# Calculated band gap and maximum atomic spin moment for crystals that contain chlorine

This table holds band gap and maximum atomic spin moment for 12 crystals that contain chlorine. The values come from PBE calculations in CP2K. Crystal structures come from a prior relaxation with PBEsol. The mean atomic mass is not a calculated result but follows from the formula.

```
crystal,structure,band gap (eV),max. spin moment of an atom (μB),mean atomic mass (u)
LaCeCl6,P-6,1.85,1.075,61.5
Tl2OsBr3Cl3,Fmm2,0.00,1.401,105.0
Cs2OsBr3Cl3,Fmm2,0.00,1.465,89.1
KLiMoCl6,F-43m,0.00,1.890,39.4
Cs2ReCl6,Fm-3m,1.14,2.477,73.9
Na2ReCl6,Fm-3m,0.84,2.478,49.4
K2ReCl6,Fm-3m,0.97,2.479,53.0
Cr2NClF2,Pmmm,0.00,2.509,31.9
Mn2NClF2,Pmmm,0.00,3.500,32.9
FeCl3,ReO3 type,0.73,3.630,40.5
Cs4MnAs2Cl12,R-3m,1.81,4.655,61.1
Li2MnCl4,Cmmm,1.99,4.768,30.1
```

Crystals with a higher mean atomic mass mostly have a smaller maximum atomic spin moment. Compare Cs4MnAs2Cl12 and KLiMoCl6: the mean atomic mass is 61.1 u against 39.4 u, the maximum atomic spin moment 4.655 μB against 1.890 μB, so Cs4MnAs2Cl12 combines a higher mean atomic mass with a maximum atomic spin moment that is larger.